For 10 crystals that contain sulfur, the band gap, effective hole mass and effective electron mass given in the table were obtained from GLLB-SC calculations performed with GPAW. The crystal structures used in these calculations had previously been relaxed at the r2SCAN+rVV10 level. The column of mean atomic masses is derived from the formulas and is not a result of the calculations.

<table>
<tr><th>crystal</th><th>structure</th><th>band gap (eV)</th><th>mean atomic mass (u)</th><th>hole mass (mₑ)</th><th>electron mass (mₑ)</th></tr>
<tr><td>MoS2</td><td>R3m</td><td>1.37</td><td>53</td><td>0.733</td><td>0.660</td></tr>
<tr><td>W2Mo2Se7S</td><td>P3m1</td><td>0.80</td><td>95</td><td>1.284</td><td>0.655</td></tr>
<tr><td>GeSnSeS</td><td>Pm</td><td>1.13</td><td>76</td><td>0.513</td><td>0.468</td></tr>
<tr><td>W4TeS7</td><td>R3m</td><td>1.65</td><td>91</td><td>0.862</td><td>0.603</td></tr>
<tr><td>Mo4Te5Se2S</td><td>Cm</td><td>0.70</td><td>101</td><td>1.565</td><td>0.853</td></tr>
<tr><td>HfSn2Se3S3</td><td>Cm</td><td>1.10</td><td>83</td><td>0.555</td><td>0.745</td></tr>
<tr><td>Pb2SeS</td><td>P4mm</td><td>0.84</td><td>131</td><td>0.150</td><td>0.210</td></tr>
<tr><td>Ge2SeS</td><td>P2_1/c</td><td>1.67</td><td>64</td><td>1.074</td><td>0.299</td></tr>
<tr><td>Sn4Te2SeS</td><td>Pm</td><td>0.93</td><td>105</td><td>0.213</td><td>0.251</td></tr>
<tr><td>PbS</td><td>P6_3mc</td><td>1.07</td><td>120</td><td>0.510</td><td>0.245</td></tr>
</table>

The largest effective electron mass in the table is found for Mo4Te5Se2S, at 0.853 mₑ, and the smallest for Pb2SeS, at 0.210 mₑ. The effective electron mass and the effective hole mass tend to increase together, so that crystals whose effective electron mass is larger mostly show a larger effective hole mass. Not all pairs follow the trend. For HfSn2Se3S3, the effective electron mass is larger than for Ge2SeS (0.745 mₑ against 0.299 mₑ), while the effective hole mass of HfSn2Se3S3 (0.555 mₑ) is smaller than that of Ge2SeS (1.074 mₑ). A mean effective electron mass of 0.723 mₑ is found for the 3 crystals that contain molybdenum, against 0.403 mₑ for the remaining crystals.